# Screening of crystals that contain vanadium by maximum atomic spin moment, density of states near the Fermi level, degree of spin polarisation near the Fermi level and density

Using VASP with PBEsol, we computed the maximum atomic spin moment, density of states near the Fermi level, degree of spin polarisation near the Fermi level and density for a set of 12 crystals that contain vanadium, listed in the table that follows.

```json
[
  {"crystal": "VCrO4", "structure": "Cmmm", "max. spin moment of an atom (μB)": 2.2, "DOS within 0.2 eV of the Fermi level (states/eV per atom)": 0.4, "degree of spin polarisation (%)": 92.18, "density (g/cm³)": 4.871},
  {"crystal": "VAsF", "structure": "Cmmm", "max. spin moment of an atom (μB)": 2.1, "DOS within 0.2 eV of the Fermi level (states/eV per atom)": 0.7, "degree of spin polarisation (%)": 58.01, "density (g/cm³)": 5.314},
  {"crystal": "HfVS4", "structure": "P-4m2", "max. spin moment of an atom (μB)": 1.3, "DOS within 0.2 eV of the Fermi level (states/eV per atom)": 0.5, "degree of spin polarisation (%)": 88.83, "density (g/cm³)": 5.530},
  {"crystal": "VCuTeSe", "structure": "Pmm2", "max. spin moment of an atom (μB)": 2.0, "DOS within 0.2 eV of the Fermi level (states/eV per atom)": 0.5, "degree of spin polarisation (%)": 99.96, "density (g/cm³)": 5.655},
  {"crystal": "LiVTe2", "structure": "R-3m", "max. spin moment of an atom (μB)": 2.0, "DOS within 0.2 eV of the Fermi level (states/eV per atom)": 1.0, "degree of spin polarisation (%)": 95.54, "density (g/cm³)": 5.761},
  {"crystal": "ZrVSe4", "structure": "P4/mmm", "max. spin moment of an atom (μB)": 1.9, "DOS within 0.2 eV of the Fermi level (states/eV per atom)": 0.4, "degree of spin polarisation (%)": 55.00, "density (g/cm³)": 5.988},
  {"crystal": "Zr2VC", "structure": "P6_3/mmc", "max. spin moment of an atom (μB)": 1.1, "DOS within 0.2 eV of the Fermi level (states/eV per atom)": 1.0, "degree of spin polarisation (%)": 42.90, "density (g/cm³)": 6.394},
  {"crystal": "Zr7V", "structure": "P-6m2", "max. spin moment of an atom (μB)": 1.2, "DOS within 0.2 eV of the Fermi level (states/eV per atom)": 1.0, "degree of spin polarisation (%)": 10.13, "density (g/cm³)": 6.669},
  {"crystal": "VFe2N3", "structure": "P-3m1", "max. spin moment of an atom (μB)": 1.6, "DOS within 0.2 eV of the Fermi level (states/eV per atom)": 1.0, "degree of spin polarisation (%)": 47.03, "density (g/cm³)": 6.980},
  {"crystal": "La2VNiO6", "structure": "P4/mmm", "max. spin moment of an atom (μB)": 0.9, "DOS within 0.2 eV of the Fermi level (states/eV per atom)": 0.4, "degree of spin polarisation (%)": 50.43, "density (g/cm³)": 7.163},
  {"crystal": "VFe2Si", "structure": "Heusler", "max. spin moment of an atom (μB)": 0.4, "DOS within 0.2 eV of the Fermi level (states/eV per atom)": 0.9, "degree of spin polarisation (%)": 79.72, "density (g/cm³)": 7.369},
  {"crystal": "VFeAs2", "structure": "Pmn2_1", "max. spin moment of an atom (μB)": 1.8, "DOS within 0.2 eV of the Fermi level (states/eV per atom)": 0.8, "degree of spin polarisation (%)": 2.01, "density (g/cm³)": 7.508}
]
```

At the top of the range, the density of VFeAs2 is highest, at 7.508 g/cm³. At the bottom sits VCrO4, with 4.871 g/cm³. The density and the maximum atomic spin moment pull in opposite directions. A higher density usually means a smaller maximum atomic spin moment. Not every crystal fits, though. VFeAs2 has a density of 7.508 g/cm³ against 6.394 g/cm³ for Zr2VC, but its maximum atomic spin moment, at 1.8 μB, is larger than the 1.1 μB of Zr2VC. Splitting the table helps here: crystals that contain iron (3 of them) average 7.286 g/cm³ in density, the remaining ones 5.927 g/cm³.